**Films that contain hafnium: band gap and ionisation energy**

For 12 films that contain hafnium, band gap and ionisation energy were calculated with HSE06@PBE using GPAW. The results are given below. The crystal structures were relaxed beforehand with PBEsol.

| crystal | crystal structure | film | band gap (eV) | ionisation energy (eV) |
|---|---|---|---|---|
| HfSiC2(11-20) | P6_3mc | 5.0 Å | 0.916 | 4.26 |
| HfO2(010) | P2_1/c | 10.3 Å | 3.284 | 4.85 |
| BaLa2HfO6(001) | – | 9 Å, La at the surface | 4.201 | 5.07 |
| HfGeTe4(110) | Cmc2_1 | 7.7 Å | 1.210 | 5.13 |
| HfNF(110) | half-Heusler | 16.3 Å | 4.349 | 5.78 |
| Li2HfO3(010) | C2/c | 4.5 Å | 3.603 | 5.92 |
| Hf3Se2O4(101) | – | 9 Å, Se at the surface | 2.443 | 6.34 |
| Hf3S2O4(100) | – | 8 Å, S at the surface | 2.659 | 7.22 |
| Cs2HfCl6(111) | Fm-3m | 5.9 Å | 5.927 | 7.83 |
| Hf3Ge2O10(001) | – | 8 Å, Ge at the surface | 4.328 | 8.32 |
| ZrHfO4(010) | Pc | 5.0 Å | 5.194 | 8.39 |
| HfGeO4(010) | P2_1/m | 7.8 Å | 5.754 | 8.69 |

In general, where the ionisation energy is higher, the band gap is larger too. Hf3Se2O4(101) and BaLa2HfO6(001) deviate from this tendency. Hf3Se2O4(101) has the higher ionisation energy of the two (6.34 eV against 5.07 eV), yet its band gap is smaller than that of BaLa2HfO6(001) (2.443 eV against 4.201 eV).

The comparison of Hf3S2O4(100) with HfNF(110) gives a further deviation. Although the ionisation energy of Hf3S2O4(100) is higher (7.22 eV against 5.78 eV), the band gap of Hf3S2O4(100) is smaller (2.659 eV against 4.349 eV). Band gap ranges from 0.916 eV for HfSiC2(11-20) to 5.927 eV for Cs2HfCl6(111).